Table of change in volume per atom, distance to the site's neighbours and maximum gap near the Fermi level for point defects in crystals that contain oxygen

With HSE06 in the unnamed code, the change in volume per atom, distance to the site's neighbours and maximum gap near the Fermi level were calculated for 15 point defects in crystals that contain oxygen, and the table collects the results.

```
crystal    crystal structure                      defect  change in volume (%)  mean distance to neighbours (Å)  max. gap near the Fermi level (eV)
KPH2O4                  Fdd2  As-doped, cell of 32 atoms                 2.049                             1.69                                6.70
TiZnO3                   R-3  Cd-doped, cell of 40 atoms                 1.817                             2.26                                4.84
BaWO4                 I4_1/a   S-doped, cell of 24 atoms                 4.939                             2.19                                4.75
Mg2BiAsO6               Cmcm   S-doped, cell of 40 atoms                 3.540                             2.48                                4.12
SiO2                   I-42d  Sb-doped, cell of 48 atoms                 2.509                             1.97                                3.32
GeO2                  rutile                    6.25% Se                 1.520                             1.98                                2.95
InGaZnO4                 R3m  Fe-doped, cell of 49 atoms                 0.262                             1.96                                2.77
TiO2                I4_1/amd                      25% Pd                 0.772                             1.97                                2.75
AlAgO2              P6_3/mmc  Tl-doped, cell of 32 atoms                 5.607                             2.16                                2.46
PbTiO3                P2_1/m  Bi-doped, cell of 30 atoms                 1.113                             2.47                                2.32
Sr3V2O8                 R-3m                    8.33% In                -0.377                             2.75                                2.04
HfO2                P4_2/nmc  Re-doped, cell of 48 atoms                -1.090                             2.00                                1.92
Ag2O3                   Fdd2                    12.5% In                 0.493                             2.15                                1.54
Bi2SeO2               I4/mmm  Al-doped, cell of 25 atoms                -0.103                             1.83                                1.51
AlCuO2              P6_3/mmc  Pd-doped, cell of 32 atoms                 0.609                             1.99                                1.10
```

Across these crystals, the distance to the site's neighbours gives no clear indication of the change in volume per atom. Of the crystals listed, Sr3V2O8 with 8.33% In has the largest distance to the site's neighbours, at 2.75 Å, and As-doped KPH2O4 the smallest distance to the site's neighbours, at 1.69 Å. S-doped BaWO4 and Ag2O3 with 12.5% In have nearly the same distance to the site's neighbours, 2.19 Å and 2.15 Å, but clearly different values of change in volume per atom, 4.939 % and 0.493 %.